**Volume per atom and density of crystals that contain platinum**

For 10 crystals that contain platinum, the volume per atom and density listed here come from calculations with HISS, carried out in the unnamed plane-wave code. The mean atomic mass listed in the table is not a result of the calculations. It follows directly from the chemical formula.

| crystal | structure | volume per atom (Å³) | mean atomic mass (u) | density (g/cm³) |
|---|---|---|---|---|
| Pd3PtSi8 | C2/m | 15.52 | 61.59 | 6.6 |
| Al6Cu3PtRu2 | P4/mmm | 13.31 | 62.48 | 7.8 |
| PdPtSi4 | Fdd2 | 15.56 | 68.97 | 7.4 |
| PtN2 | Pa-3 | 8.97 | 74.36 | 13.8 |
| PtSi2 | Pnnm | 15.58 | 83.75 | 8.9 |
| Nb2PtSi2 | Immm | 14.99 | 87.41 | 9.7 |
| Cu5Pt3 | R-3m | 13.32 | 112.87 | 14.1 |
| Ag5Pt3 | R-3m | 16.36 | 140.57 | 14.3 |
| PtMo | Pmma | 14.76 | 145.52 | 16.4 |
| Pt3Mo | I4/mmm | 14.82 | 170.30 | 19.1 |

There is a general trend linking the two properties. Crystals whose mean atomic mass is higher mostly have a density that is higher too. The trend does not always hold. PdPtSi4 has a higher mean atomic mass than Al6Cu3PtRu2 (68.97 u against 62.48 u), yet its density is lower: 7.4 g/cm³ compared with 7.8 g/cm³. Although its atoms are heavier, PdPtSi4 is less dense than Al6Cu3PtRu2. The reason is simply that they take up more room, with a volume per atom of 15.56 Å³ compared with 13.31 Å³.